### Calculated distance to the site's neighbours and maximum gap near the Fermi level for tin-doped crystals

Below are the distance to the site's neighbours and maximum gap near the Fermi level of 9 tin-doped crystals, each calculated with r2SCAN using the unnamed plane-wave code.

| crystal | crystal structure | defect | mean distance to neighbours (Å) | max. gap near the Fermi level (eV) |
|---|---|---|---|---|
| AlGa2N3 | P3m1 | Sn-doped, cell of 48 atoms | 2.08 | 2.49 |
| AlGa3O6 | R3 | Sn-doped, cell of 40 atoms | 2.15 | 3.53 |
| GaAlSb2 | I-42d | Sn-doped, cell of 32 atoms | 2.65 | 0.91 |
| LaAlO3 | R-3c | Sn-doped, cell of 40 atoms | 2.01 | 4.47 |
| GeO2 | P4_12_12 | Sn-doped, cell of 24 atoms | 1.94 | 3.82 |
| Sc2Ge2O7 | C2/m | Sn-doped, cell of 33 atoms | 1.94 | 4.69 |
| MgTe | wurtzite | Sn-doped, cell of 48 atoms | 3.07 | 2.03 |
| MgZnO2 | P3m1 | Sn-doped, cell of 48 atoms | 2.28 | 1.45 |
| ScSbTe2Se | – | Sn-doped, sheet, cell of 35 atoms | 2.94 | 1.13 |

Sn-doped Sc2Ge2O7 has the largest maximum gap near the Fermi level here (4.69 eV), while Sn-doped GaAlSb2 has the smallest (0.91 eV). On the whole, a larger distance to the site's neighbours mostly comes with a smaller maximum gap near the Fermi level here. Sn-doped MgTe and Sn-doped GaAlSb2 do not fit the tendency. With 3.07 Å against 2.65 Å, Sn-doped MgTe has the larger distance to the site's neighbours, while its maximum gap near the Fermi level of 2.03 eV is larger than the 0.91 eV of Sn-doped GaAlSb2.